Below are the mean nearest-neighbour distance and surface energy of 10 films that contain iron. All values come from PET-OMat-S calculations run in UPET.

| crystal | crystal structure | film | mean nearest-neighbour distance (Å) | surface energy (J/m²) |
|---|---|---|---|---|
| Fe2Co2Ni(001) | C2/m | 5.5 Å | 2.4446 | 2.635 |
| FeCoPt2(110) | Pmmm | 6.5 Å | 2.5964 | 1.748 |
| FeNiRh2(11-20) | P-6m2 | 3.9 Å | 2.4698 | 2.245 |
| KFe2As2(101) | I4/mmm | 7.1 Å | 2.5329 | 0.795 |
| TiFe2Si(110) | Heusler | 8.0 Å | 2.4207 | 2.591 |
| Fe4Ni(001) | I4/mmm | 14.2 Å | 2.4525 | 2.555 |
| Zr2FeRuSe2(11-20) | R3m | 4.2 Å | 2.3666 | 1.112 |
| FeSnAs(100) | Pmn2_1 | 7.5 Å | 2.3426 | 0.969 |
| FeNi4Pd2(100) | C2/m | 4.2 Å | 2.4663 | 2.005 |
| GaFe3(0001) | P6_3/mmc | 4.1 Å | 2.4710 | 1.752 |

Among these crystals, FeCoPt2(110) has the largest mean nearest-neighbour distance (2.5964 Å) and FeSnAs(100) the smallest (2.3426 Å). Here, mean nearest-neighbour distance seems unrelated to surface energy.